**Densities for a set of crystals of three elements**

The following table collects the calculated densities of 10 crystals of three elements. The calculations were carried out in VASP 6.6.1 at the BLYP level. No calculation enters the mean atomic mass, which is given by the formula of each crystal.

| crystal | structure | density (g/cm³) | mean atomic mass (u) |
|---|---|---|---|
| TiSi2O6 | C222 | 2.3 | 22.2 |
| Mg4CdS5 | R3m | 2.5 | 37.0 |
| Si2SnO6 | C222 | 3.0 | 30.1 |
| TiNbSi | P-62m | 5.6 | 56.3 |
| Nb2AlC | P6_3/mmc | 6.1 | 56.2 |
| NbSiAs | P4/nmm | 6.3 | 65.3 |
| PbTiO3 | cubic perovskite | 7.8 | 60.6 |
| InNi6Sn | P4/mmm | 8.8 | 73.2 |
| ZrTa3C4 | Cmmm | 11.8 | 85.3 |
| Ta5NbN6 | P-6 | 12.4 | 90.1 |

Of all crystals listed, Ta5NbN6 has the highest density (12.4 g/cm³) and TiSi2O6 the lowest (2.3 g/cm³). Crystals with a higher mean atomic mass tend to have a higher density as well. A counterexample is provided by Mg4CdS5 and Si2SnO6. The mean atomic mass is 37.0 u for Mg4CdS5 and 30.1 u for Si2SnO6, so that of Mg4CdS5 is higher. The density is 2.5 g/cm³ for Mg4CdS5 and 3.0 g/cm³ for Si2SnO6, so that of Mg4CdS5 is lower. Density equals mean atomic mass over volume per atom. The volume per atom is 24.4 Å³ for Mg4CdS5 and 16.9 Å³ for Si2SnO6, and the larger volume of Mg4CdS5 more than compensates for its heavier atoms. That is why Mg4CdS5 is the less dense crystal. The 4 crystals that contain silicon have a mean density of 4.3 g/cm³. For the remaining crystals the mean is 8.2 g/cm³.